### Point defects in crystals that contain oxygen and their calculated change in volume per atom and distance to the site's neighbours

For 17 point defects in crystals that contain oxygen, the change in volume per atom and distance to the site's neighbours were calculated with PET-OMat-S, using UPET 0.3.1. The results are given in the table below.

| crystal | crystal structure | defect | change in volume (%) | mean distance to neighbours (Å) |
|---|---|---|---|---|
| LaVO4 | I4_1/amd | Nb-doped, cell of 36 atoms | 1.4 | 1.87 |
| SiO2 | P3_221 | Re-doped, cell of 27 atoms | 5.1 | 1.88 |
| GaInO3 | P6_3/mmc | Ge-doped, cell of 30 atoms | 0.6 | 1.90 |
| Ag3BO3 | R-3c | Zn-doped, cell of 28 atoms | −2.0 | 1.92 |
| PbTiO3 | Cmm2 | N-doped, −2.4% biaxial strain in the (110) plane, cell of 40 atoms | 0.2 | 1.94 |
| MgZnSi2O6 | R3 | 12.5% V | 1.9 | 1.94 |
| TiGe3O8 | C2/m | 4.17% N | 0.5 | 1.96 |
| Mg3Ti2O7 | Cmc2_1 | 25% V | −0.5 | 1.96 |
| LaAlO3 | R-3c | Ti-doped, cell of 40 atoms | 1.3 | 1.96 |
| Ba2HfTiO6 | Pmm2 | 16.7% N | 0.7 | 1.97 |
| RuO2 | P4_2/mnm | Mn-doped, cell of 24 atoms | 0.4 | 2.05 |
| ZnCdO2 | P3m1 | In-doped, cell of 32 atoms | −0.4 | 2.09 |
| MgZn3Cd2O6 | P3m1 | In-doped, cell of 36 atoms | 0.2 | 2.11 |
| MgZnO2 | P3m1 | F-doped, cell of 36 atoms | 1.9 | 2.20 |
| ZrO2 | Ccce | 25% F, +1.5% biaxial strain in the (110) plane | 1.0 | 2.25 |
| Fe2O3 | R-3c | 16.7% P | 13.5 | 2.43 |
| BaO2 | I4/mmm | 6.25% Cl | 18.4 | 2.93 |

No clear connection between the distance to the site's neighbours and the change in volume per atom can be seen among these crystals.